We used SIESTA 5.4.2 with PBEsol to calculate the lattice parameter c and volume per atom of 7 crystals of space group P2_1/m that contain sulfur, and the table summarizes what came out.

```
crystal     c (Å)  volume per atom (Å³)
Ba2GeSe2S2   9.08                28.467
ZrHfS4      10.06                19.350
MoGeS3       8.82                18.146
HfMoS3       8.84                17.350
MnMoS3       8.70                16.370
TiMoS3       8.63                16.193
PbSO3        6.30                14.542
```

As a rule, though not in every case, the crystals with a larger volume per atom are also those with a larger lattice parameter c. Ba2GeSe2S2 and ZrHfS4 run against this tendency. Although the volume per atom of Ba2GeSe2S2 is larger, 28.467 Å³ as against 19.350 Å³, its lattice parameter c (9.08 Å) is smaller than that of ZrHfS4 (10.06 Å). Across the table, the lattice parameter c ranges from 6.30 Å for PbSO3 to 10.06 Å for ZrHfS4.